Computed values of change in volume per atom and distance to the site's neighbours: point defects in crystals that contain aluminium

Calculations with PBE in VASP gave the change in volume per atom and distance to the site's neighbours shown here for 10 point defects in crystals that contain aluminium.

| crystal | crystal structure | defect | change in volume (%) | mean distance to neighbours (Å) |
|---|---|---|---|---|
| InAlSb2 | R3m | Sn-doped, cell of 28 atoms | -0.07 | 2.727 |
| AlFe3 | Fm-3m | Cd-doped, cell of 32 atoms | 2.10 | 2.578 |
| Y3Sc2AlN6 | P3m1 | 5.56% C | 0.62 | 2.434 |
| Al2InP3 | P3m1 | Si-doped, cell of 24 atoms | -0.85 | 2.350 |
| AlInP2 | P-4m2 | Si-doped, cell of 32 atoms | -0.20 | 2.329 |
| K2LiAlH6 | R-3m | Na-doped, cell of 40 atoms | 3.54 | 2.212 |
| AlGa2N3 | P3m1 | 25% Sn | 4.23 | 2.205 |
| Al2GaInO6 | R3 | W-doped, cell of 40 atoms | 0.02 | 2.127 |
| Al5GaN6 | Cm | O-doped, cell of 36 atoms | 1.29 | 1.981 |
| Al5GaAs2N4 | P3m1 | C-doped, cell of 48 atoms | 0.20 | 1.977 |

The change in volume per atom is largest for AlGa2N3 with 25% Sn (4.23 %) and smallest for Si-doped Al2InP3 (-0.85 %). In this set, the distance to the site's neighbours shows no clear dependence on the change in volume per atom. Averaged over the 4 crystals that contain indium, the change in volume per atom is -0.28 %. Over the others it is 2.00 %.